# Data memo: density and mean nearest-neighbour distance of crystals that contain selenium

Calculations with PBE in VASP gave the density and mean nearest-neighbour distance shown below for 12 crystals that contain selenium. Unlike the other columns, the mean atomic mass is fixed by the formula alone.

```
crystal       structure  density (g/cm³)  mean atomic mass (u)  mean nearest-neighbour distance (Å)
Pt3Sb2Se2         I2_13             10.8                   141                               2.5469
Hg4SnTeSe4          R3m              8.7                   136                               2.8887
PdSnSe            P2_13              7.8                   101                               2.6351
Pb8Te3Se3S2        Pmm2              7.6                   146                               2.9794
Gd4SeSO4           P2/m              7.5                    80                               2.4392
HfMoSe4          P4/mmm              7.4                    98                               2.7660
CdHg6Te5Se2         R3m              7.1                   151                               2.8063
SnPbSeS          P4/mmm              6.6                   109                               3.0151
WTeSe6              R-3              6.4                    98                               2.5741
In6Se7           P2_1/m              5.8                    96                               2.7553
Zn2InCuSe4        I-42m              5.3                    78                               2.4788
Mg2Zn2TeSeS2         P1              3.8                    56                               2.4527
```

The mean nearest-neighbour distance ranges from 2.4392 Å for Gd4SeSO4 to 3.0151 Å for SnPbSeS. Sorting by mean atomic mass shows a tendency: a higher mean atomic mass is usually paired with a larger mean nearest-neighbour distance. Pt3Sb2Se2 departs from the tendency relative to HfMoSe4: a higher mean atomic mass (141 u against 98 u) with a smaller mean nearest-neighbour distance (2.5469 Å against 2.7660 Å). As a rule, PBE volumes are slightly larger than measured, so the densities are slightly low.